None of the values below were measured. The maximum atomic spin moment and gap between filled and empty levels of these 6 point defects in crystals that contain hafnium were calculated with mBJ in VASP. Before these calculations, the crystal structures had been relaxed with PBE.

| crystal | crystal structure | defect | max. spin moment of an atom (μB) | gap between filled and empty levels (eV) |
|---|---|---|---|---|
| ZrHfO4 | I-4m2 | Bi-doped, cell of 30 atoms | 0.17 | 0.78 |
| Hf2SiSnO8 | I-4m2 | B-doped, cell of 48 atoms | 0.25 | 0.20 |
| HfTiSi2O8 | I-4m2 | P-doped, cell of 36 atoms | 0.47 | 1.80 |
| Zr3HfO8 | Amm2 | 12.5% N | 0.56 | 2.12 |
| Hf2SiGeO8 | I-4 | Ta-doped, cell of 24 atoms | 0.84 | 1.90 |
| HfSiO4 | I4_1/amd | 25% Nb | 0.93 | 1.96 |

Looking at gap between filled and empty levels alone, Zr3HfO8 with 12.5% N leads with 2.12 eV, and B-doped Hf2SiSnO8 trails with 0.20 eV. As a rule, maximum atomic spin moment and gap between filled and empty levels rise together in this table. B-doped Hf2SiSnO8 and Bi-doped ZrHfO4 go against this tendency. B-doped Hf2SiSnO8 has the larger maximum atomic spin moment (0.25 μB against 0.17 μB), yet its gap between filled and empty levels is smaller than that of Bi-doped ZrHfO4: 0.20 eV compared with 0.78 eV.